**Table of refractive index and Poisson's ratio for crystals that contain oxygen**

Calculations with PBEsol, carried out in VASP, yielded the refractive index and Poisson's ratio of the 7 crystals that contain oxygen shown in the table.

```
crystal              long-wavelength refractive index  Poisson's ratio
SnPbSb2Cl2O4 (Amm2)                              2.50            0.296
MgZnIn4O8 (F-43m)                                2.09            0.320
Lu2AlGaO6 (R3)                                   2.02            0.309
Ca2MgSO6 (Fm-3m)                                 1.93            0.236
Y3GaO6 (R3)                                      2.09            0.322
TiSiO4 (Pmc2_1)                                  1.65           −0.001
YAlO3 (Imma)                                     2.06            0.278
```

Among the crystals listed, Y3GaO6 has the highest Poisson's ratio, at 0.322, and TiSiO4 the lowest, at -0.001. In most cases, the refractive index is higher where the Poisson's ratio is higher. The tendency is not followed by MgZnIn4O8 and SnPbSb2Cl2O4. Although the Poisson's ratio of MgZnIn4O8 is higher (0.320 against 0.296), its refractive index is lower than that of SnPbSb2Cl2O4 (2.09 against 2.50).